Computed effective electron masses of crystals that contain lithium

The following table covers 6 crystals that contain lithium and gives their effective electron masses as calculated with optB88-vdW in VASP 6.6.1. The crystal structures come from an earlier relaxation with r2SCAN. Unlike the other columns, the mean atomic mass follows from the formula rather than from the calculations.

| crystal | structure | electron mass (mₑ) | mean atomic mass (u) |
|---|---|---|---|
| Li2In2SeS3 | C2 | 0.3 | 52 |
| Li2AlInSeS3 | P1 | 0.3 | 41 |
| Li2GaInS4 | I-4 | 0.3 | 41 |
| Li2SbAsO6 | R-3 | 0.5 | 31 |
| Li2CuPS4 | I-4 | 1.3 | 30 |
| LiH2N | I-4 | 0.6 | 6 |

Crystals that contain indium, 3 in all, average 0.3 mₑ in effective electron mass, against 0.8 mₑ for the remainder. In general, where the mean atomic mass is higher, the effective electron mass is smaller. The trend fails for Li2CuPS4 against LiH2N: Li2CuPS4 leads in mean atomic mass (30 u against 6 u), but its effective electron mass is larger (1.3 mₑ against 0.6 mₑ).